### Table of mean nearest-neighbour distance, surface energy, density of states near the Fermi level and band gap for films that contain selenium

Below are the mean nearest-neighbour distance, surface energy, density of states near the Fermi level and band gap for 10 films that contain selenium. All values come from PBEsol calculations that I ran in the unnamed plane-wave code.

```json
[
  {"crystal": "CuPSe(001)", "crystal structure": "Pnma", "film": "10.7 Å", "mean nearest-neighbour distance (Å)": 2.22, "surface energy (J/m²)": 1.1, "DOS within 0.2 eV of the Fermi level (states/eV per atom)": 0.5, "band gap (eV)": 0.00},
  {"crystal": "MnSe2(001)", "crystal structure": "Pa-3", "film": "11.6 Å", "mean nearest-neighbour distance (Å)": 2.37, "surface energy (J/m²)": 0.8, "DOS within 0.2 eV of the Fermi level (states/eV per atom)": 0.7, "band gap (eV)": 0.00},
  {"crystal": "NbVSe4(001)", "crystal structure": "P2_1/c", "film": "11.5 Å", "mean nearest-neighbour distance (Å)": 2.40, "surface energy (J/m²)": 0.7, "DOS within 0.2 eV of the Fermi level (states/eV per atom)": 0.6, "band gap (eV)": 0.00},
  {"crystal": "TiSe(11-20)", "crystal structure": "NiAs type", "film": "8.4 Å", "mean nearest-neighbour distance (Å)": 2.49, "surface energy (J/m²)": 1.2, "DOS within 0.2 eV of the Fermi level (states/eV per atom)": 0.8, "band gap (eV)": 0.00},
  {"crystal": "PtTeSe(010)", "crystal structure": "Cm", "film": "7.8 Å", "mean nearest-neighbour distance (Å)": 2.51, "surface energy (J/m²)": 0.9, "DOS within 0.2 eV of the Fermi level (states/eV per atom)": 0.6, "band gap (eV)": 0.00},
  {"crystal": "TiSnSe(11-20)", "crystal structure": "P3m1", "film": "8.4 Å", "mean nearest-neighbour distance (Å)": 2.56, "surface energy (J/m²)": 1.0, "DOS within 0.2 eV of the Fermi level (states/eV per atom)": 0.8, "band gap (eV)": 0.00},
  {"crystal": "SnTeSe(11-20)", "crystal structure": "P3m1", "film": "8.3 Å", "mean nearest-neighbour distance (Å)": 2.69, "surface energy (J/m²)": 0.4, "DOS within 0.2 eV of the Fermi level (states/eV per atom)": 0.5, "band gap (eV)": 0.00},
  {"crystal": "GeBi2Te2Se2(10-11)", "crystal structure": "R-3m", "film": "7.1 Å", "mean nearest-neighbour distance (Å)": 2.76, "surface energy (J/m²)": 0.3, "DOS within 0.2 eV of the Fermi level (states/eV per atom)": 0.4, "band gap (eV)": 0.00},
  {"crystal": "LaSe(110)", "crystal structure": "rock salt", "film": "8.5 Å", "mean nearest-neighbour distance (Å)": 2.95, "surface energy (J/m²)": 1.0, "DOS within 0.2 eV of the Fermi level (states/eV per atom)": 0.7, "band gap (eV)": 0.00},
  {"crystal": "ThBiSe(100)", "crystal structure": "P4/nmm", "film": "10.8 Å", "mean nearest-neighbour distance (Å)": 3.00, "surface energy (J/m²)": 0.6, "DOS within 0.2 eV of the Fermi level (states/eV per atom)": 0.5, "band gap (eV)": 0.00}
]
```

I see a tendency for the density of states near the Fermi level to follow the surface energy: where the surface energy is higher, the density of states near the Fermi level is mostly higher too. One exception is CuPSe(001): its surface energy is higher than that of MnSe2(001) (1.1 J/m² against 0.8 J/m²), yet its density of states near the Fermi level is lower (0.5 states/eV per atom against 0.7 states/eV per atom). No crystal in the table exceeds TiSe(11-20) in surface energy (1.2 J/m²), and none falls below GeBi2Te2Se2(10-11) (0.3 J/m²). Crystals that contain tellurium (3 of them) average 0.5 J/m² in surface energy, while the remaining ones average 0.9 J/m².